## The mean nearest-neighbour distance and maximum zone-centre phonon frequency without LO shift of crystals of two elements

The table below lists the mean nearest-neighbour distance and maximum zone-centre phonon frequency without LO shift of 14 crystals of two elements, all of which were calculated with PBE in CP2K.

```
crystal              mean nearest-neighbour distance (Å)  max. phonon at Γ, no LO shift (cm⁻¹)
AuCl (P6_3/mmc)                                    2.488                                 77.92
SrSe (rock salt)                                   3.156                                126.08
NiGe (CsCl type)                                   2.586                                132.85
YRh (CsCl type)                                    2.975                                135.88
CaSe (rock salt)                                   2.980                                172.04
LaSe (rock salt)                                   3.060                                175.31
IrRu (WC type)                                     2.694                                219.39
Al3Ge (P6_3/mmc)                                   2.868                                279.00
NiAs (NiAs type)                                   2.464                                283.17
TiAl2 (fluorite)                                   2.689                                316.33
Ir2P (antifluorite)                                2.415                                323.36
VN (rock salt)                                     2.063                                361.41
NbO (Pm-3m)                                        2.117                                481.59
Si5Ge (I-4m2)                                      2.379                                492.62
```

Among these crystals, Si5Ge has the highest maximum zone-centre phonon frequency without LO shift, at 492.62 cm⁻¹, while AuCl has the lowest, at 77.92 cm⁻¹. There is a general tendency for the maximum zone-centre phonon frequency without LO shift to be lower where the mean nearest-neighbour distance is larger, even if not every crystal follows it. The comparison between LaSe and AuCl runs the other way. Although the mean nearest-neighbour distance of LaSe is larger, at 3.060 Å against 2.488 Å, its maximum zone-centre phonon frequency without LO shift is higher, at 175.31 cm⁻¹ against 77.92 cm⁻¹. Another pair that departs from the tendency is Al3Ge and NiGe. Although the mean nearest-neighbour distance of Al3Ge is larger, at 2.868 Å compared with 2.586 Å, its maximum zone-centre phonon frequency without LO shift is higher, with 279.00 cm⁻¹ against 132.85 cm⁻¹ for NiGe. The 3 crystals that contain selenium have a mean maximum zone-centre phonon frequency without LO shift of 157.81 cm⁻¹, against 282.14 cm⁻¹ for the remaining ones. Although the mean nearest-neighbour distance of AuCl (2.488 Å) is very close to that of NiAs (2.464 Å), the two differ clearly in maximum zone-centre phonon frequency without LO shift, with 77.92 cm⁻¹ against 283.17 cm⁻¹.